Calculations with PET-OMat-S, run in UPET 0.3.1, provide the density and bulk modulus of the 10 crystals that contain nitrogen in the table below.

```
crystal      structure  density (g/cm³)  bulk modulus (GPa)
AlGa2P2N         I-4m2            3.835               95.15
AlWN2               Cm           10.252              281.03
Mg6Zn2PN        P4/mmm            2.712               50.05
Zr2HfN4          I-42d            6.252              126.11
Hf2NbCN2          P3m1           11.584              251.31
ZrTaNb4N6         P3m1            8.986              262.56
Zr5SiN8           R-3m            5.500              193.51
Cu4Se3C4SN4        R3m            3.343               43.06
In5C3N          P6_3mc            6.689               93.71
YAl4N5            R-3m            4.599              209.16
```

Of all entries, AlWN2 has the highest bulk modulus, at 281.03 GPa, and Cu4Se3C4SN4 the lowest bulk modulus, at 43.06 GPa. When we move to crystals whose bulk modulus is higher, the density mostly becomes higher too. The tendency does not hold for YAl4N5 and In5C3N. Although YAl4N5 has a higher bulk modulus (209.16 GPa against 93.71 GPa), its density is lower than that of In5C3N (4.599 g/cm³ against 6.689 g/cm³).